The density and maximum atomic spin moment of 7 crystals that contain indium were calculated with PBEsol in VASP 6.6.1 and are gathered in the table that follows.

```
crystal   structure  density (g/cm³)  max. spin moment of an atom (μB)
V2CrInO8       C2/m              4.4                               2.6
In2NiF4      I4/mmm              5.5                               1.7
InFe2O4        R-3m              5.8                               3.8
GdInCuO4       I4mm              7.9                               6.8
In2CoCu       P-6m2              9.0                               0.9
InCoCu2        P4mm              9.5                               0.6
InNi4Bi       F-43m             10.8                               0.0
```

At 10.8 g/cm³, the density of InNi4Bi is the highest listed, whereas that of V2CrInO8, at 4.4 g/cm³, is the lowest. Crystals with a higher density tend to have a smaller maximum atomic spin moment, though the trend is not strict. Not every pair follows it, however. For GdInCuO4 the density is 7.9 g/cm³ and for V2CrInO8 it is 4.4 g/cm³, so GdInCuO4 has the higher density, but its maximum atomic spin moment of 6.8 μB is larger than the 2.6 μB found for V2CrInO8. Averaged over the 3 crystals that contain oxygen, the density is 6.0 g/cm³, against 8.7 g/cm³ for the rest.